# Calculated net spin moment per atom and Fermi velocity of crystals of space group F-43m that contain cobalt

Listed below are 9 crystals of space group F-43m that contain cobalt together with their net spin moment per atom and Fermi velocity, as calculated with PBEsol using FLEUR. Structural relaxation preceded these calculations and was performed with PBE. The column with the mean atomic mass is derived from the formula and not from any calculation.

```json
[
  {"crystal": "CoNi2Mo", "mean atomic mass (u)": 68.07, "net moment per atom (μB)": 0.201, "mean Fermi velocity (×10⁵ m/s)": 1.81},
  {"crystal": "AlCoAgRu", "mean atomic mass (u)": 73.71, "net moment per atom (μB)": 0.478, "mean Fermi velocity (×10⁵ m/s)": 2.49},
  {"crystal": "CoNi2Pd", "mean atomic mass (u)": 70.68, "net moment per atom (μB)": 0.865, "mean Fermi velocity (×10⁵ m/s)": 2.12},
  {"crystal": "MnCoNiGe", "mean atomic mass (u)": 61.30, "net moment per atom (μB)": 1.196, "mean Fermi velocity (×10⁵ m/s)": 2.88},
  {"crystal": "MnCoNiSn", "mean atomic mass (u)": 72.82, "net moment per atom (μB)": 1.240, "mean Fermi velocity (×10⁵ m/s)": 3.20},
  {"crystal": "MnCoNiPb", "mean atomic mass (u)": 94.94, "net moment per atom (μB)": 1.288, "mean Fermi velocity (×10⁵ m/s)": 3.13},
  {"crystal": "FeCoPt2", "mean atomic mass (u)": 126.23, "net moment per atom (μB)": 1.360, "mean Fermi velocity (×10⁵ m/s)": 2.55},
  {"crystal": "FeCoNi2", "mean atomic mass (u)": 58.04, "net moment per atom (μB)": 1.405, "mean Fermi velocity (×10⁵ m/s)": 2.15},
  {"crystal": "Mn2FeCo", "mean atomic mass (u)": 56.16, "net moment per atom (μB)": 1.692, "mean Fermi velocity (×10⁵ m/s)": 1.74}
]
```

The values in the table reveal no clear connection between mean atomic mass and net spin moment per atom. A mean net spin moment per atom of 1.486 μB is found for the 3 crystals that contain iron, compared with 0.878 μB for the rest.